Table of mean nearest-neighbour distance and density: crystals of space group P2/m

Using MACE at the MACE-MPA-0 level, I obtained the mean nearest-neighbour distance and density of 15 crystals of space group P2/m, as listed below. I did not calculate the mean atomic mass. It is fixed by the chemical formula alone.

| crystal | mean atomic mass (u) | mean nearest-neighbour distance (Å) | density (g/cm³) |
|---|---|---|---|
| ScCdS2Cl | 51.4 | 2.576 | 3.47 |
| GaCdS2Cl | 56.3 | 2.495 | 3.85 |
| Mg5ZnO6 | 23.6 | 2.123 | 4.03 |
| Si3SnO8 | 27.6 | 1.830 | 5.02 |
| ZrTiGe2O8 | 34.4 | 1.945 | 5.26 |
| Ni5Si3Ge2 | 52.3 | 2.418 | 6.98 |
| HfGe2SnO8 | 47.5 | 1.952 | 7.07 |
| TiMo3N4 | 49.0 | 2.153 | 8.17 |
| Co3PdTe4 | 99.2 | 2.630 | 8.68 |
| Co2AgPd | 83.0 | 2.702 | 9.85 |
| TiNb2Re | 105.0 | 2.696 | 10.38 |
| ZrNb2Re | 115.8 | 2.759 | 10.63 |
| TiTa2NbN4 | 69.8 | 2.165 | 10.98 |
| Ag3Pt | 129.7 | 2.822 | 12.39 |
| AgW3 | 164.8 | 2.690 | 16.98 |

Crystals with a higher mean atomic mass mostly have a larger mean nearest-neighbour distance as well. The tendency does not hold for TiTa2NbN4 and ScCdS2Cl: although the mean atomic mass of TiTa2NbN4 (69.8 u) is higher than that of ScCdS2Cl (51.4 u), the mean nearest-neighbour distance of TiTa2NbN4 (2.165 Å) is smaller than that of ScCdS2Cl (2.576 Å). The same happens for ZrTiGe2O8 and Mg5ZnO6. Of the two, ZrTiGe2O8 has the higher mean atomic mass (34.4 u, compared with 23.6 u for Mg5ZnO6), and still its mean nearest-neighbour distance, 1.945 Å, is smaller than the 2.123 Å I get for Mg5ZnO6. Among these crystals, the mean nearest-neighbour distance of Ag3Pt is largest, at 2.822 Å, while that of Si3SnO8 is smallest, at 1.830 Å.